## Table of c-axis Drude plasma energy, phonon-limited resistivity at 300 K, formation energy and product of resistivity and mean free path: crystals of space group I4/mmm

Below are 10 crystals of space group I4/mmm. Their c-axis Drude plasma energy, phonon-limited resistivity at 300 K, formation energy and product of resistivity and mean free path come from PBEsol calculations run in the unnamed code.

```
crystal	c-axis Drude plasma energy (eV)	resistivity from phonons at 300 K (μΩ cm)	formation energy (eV/atom)	resistivity × mean free path (×10⁻¹⁶ Ω m²)
PtRhIr2	8.520	7	0.043	4.018
Nb2W	7.038	9	-0.038	5.827
VW2	6.837	4	-0.099	8.594
InPd3	6.304	5	-0.462	11.210
LaRu2Si2	5.676	15	-0.895	15.371
CaNi2Ge2	5.310	18	-0.589	9.527
LaCo2B2	4.526	21	-0.518	13.761
ZrTi2N3	4.269	26	-1.864	7.856
TaNi3	3.833	9	-0.387	13.285
Hf2Cu	3.291	25	-0.157	17.146
```

The phonon-limited resistivity at 300 K and the c-axis Drude plasma energy tend to run against each other. A higher phonon-limited resistivity at 300 K usually comes with a lower c-axis Drude plasma energy. One case against the tendency: CaNi2Ge2 has a phonon-limited resistivity at 300 K of 18 μΩ cm and TaNi3 one of 9 μΩ cm, but the c-axis Drude plasma energy of CaNi2Ge2 (5.310 eV) is higher than that of TaNi3 (3.833 eV). The highest c-axis Drude plasma energy in the set belongs to PtRhIr2 at 8.520 eV, the lowest to Hf2Cu at 3.291 eV.